Calculations with AM05 in Quantum ESPRESSO 7.5 gave the band gaps of the 7 crystals of space group C222 in this table. A separate method, r2SCAN, was used to relax the structures first. The mean atomic mass is not a calculated result. It follows from the formula.

| crystal | mean atomic mass (u) | band gap (eV) |
|---|---|---|
| HfSi2O6 | 36.7 | 5.2 |
| ZrHf3O8 | 62.9 | 4.2 |
| Hf3SnO8 | 65.2 | 4.1 |
| Hf3TiO8 | 59.3 | 3.1 |
| Ta2NbGe6 | 99.0 | 0.0 |
| TaNb2Ge6 | 89.2 | 0.0 |
| AuPdSn8 | 125.3 | 0.0 |

As a tendency, the mean atomic mass is lower where the band gap is larger. An exception: ZrHf3O8 has a larger band gap than Hf3TiO8 (4.2 eV against 3.1 eV), and still its mean atomic mass of 62.9 u is higher than that of Hf3TiO8, 59.3 u. Those that contain oxygen, 4 in all, average 4.2 eV in band gap. The remaining crystals average 0.0 eV.